We calculated the mean nearest-neighbour distance and degree of spin polarisation near the Fermi level of 10 crystals that contain ruthenium with PBEsol, using VASP, and list them in the table. The column with the mean atomic mass comes from the formula of each crystal, not from the calculations.

| crystal | structure | mean nearest-neighbour distance (Å) | degree of spin polarisation (%) | mean atomic mass (u) |
|---|---|---|---|---|
| NbRuO4 | Cmmm | 1.997 | 16.3 | 43.00 |
| Sr2ZrRuO6 | P4/mmm | 2.150 | 12.6 | 46.35 |
| SrRuO3 | cubic perovskite | 2.117 | 8.6 | 47.34 |
| BaRuO3 | cubic perovskite | 2.158 | 4.4 | 57.28 |
| CoCu4Ru | P4/mmm | 2.400 | 70.0 | 69.03 |
| RuPbO3 | cubic perovskite | 2.127 | 3.4 | 71.25 |
| CoNiRu | P3m1 | 2.482 | 26.7 | 72.90 |
| Co2Ru | CdI2 type | 2.470 | 23.7 | 72.98 |
| TaRu2W | Heusler | 2.697 | 4.2 | 141.73 |
| Ta4CoRu | P4/mmm | 2.576 | 14.5 | 147.30 |

For these crystals, there is no evident connection between the degree of spin polarisation near the Fermi level and the mean nearest-neighbour distance. Of the crystals in the table, CoCu4Ru has the highest degree of spin polarisation near the Fermi level, at 70.0 %, while RuPbO3 has the lowest, at 3.4 %.